PET-OMAD-S calculations in UPET supplied the lattice parameter a, Young's modulus, bulk modulus and linear thermal expansion coefficient at 300 K of the 8 crystals with the rock-salt structure in the following table.

| crystal | a (Å) | Young's modulus (GPa) | bulk modulus (GPa) | linear thermal expansion at 300 K (×10⁻⁶/K) |
|---|---|---|---|---|
| ScN | 4.466 | 379.63 | 191.65 | 7.9 |
| SrS | 5.970 | 79.83 | 51.40 | 14.3 |
| SnSb | 6.082 | 69.89 | 54.73 | 19.0 |
| MgSe | 5.447 | 103.77 | 63.15 | 19.7 |
| NaF | 4.648 | 76.53 | 46.04 | 35.1 |
| NaCl | 5.611 | 38.25 | 25.22 | 36.9 |
| NaBr | 5.934 | 30.83 | 20.72 | 40.9 |
| NaI | 6.409 | 21.97 | 15.40 | 44.4 |

- The largest linear thermal expansion coefficient at 300 K belongs to NaI (44.4 ×10⁻⁶/K) and the smallest to ScN (7.9 ×10⁻⁶/K).
- On the whole, the linear thermal expansion coefficient at 300 K is smaller where the bulk modulus is higher.
- MgSe and SrS do not fit the pattern. With 63.15 GPa, MgSe has a higher bulk modulus than SrS with 51.40 GPa, yet the linear thermal expansion coefficient at 300 K of MgSe (19.7 ×10⁻⁶/K) is larger than that of SrS (14.3 ×10⁻⁶/K).
- Dividing the table by whether the crystals contain sodium gives a mean linear thermal expansion coefficient at 300 K of 39.3 ×10⁻⁶/K for the 4 that do and 15.2 ×10⁻⁶/K for those that do not.
- Replacing one element by the next member down its group raises the linear thermal expansion coefficient at 300 K each time (NaF 35.1 ×10⁻⁶/K, NaCl 36.9 ×10⁻⁶/K, NaBr 40.9 ×10⁻⁶/K, NaI 44.4 ×10⁻⁶/K).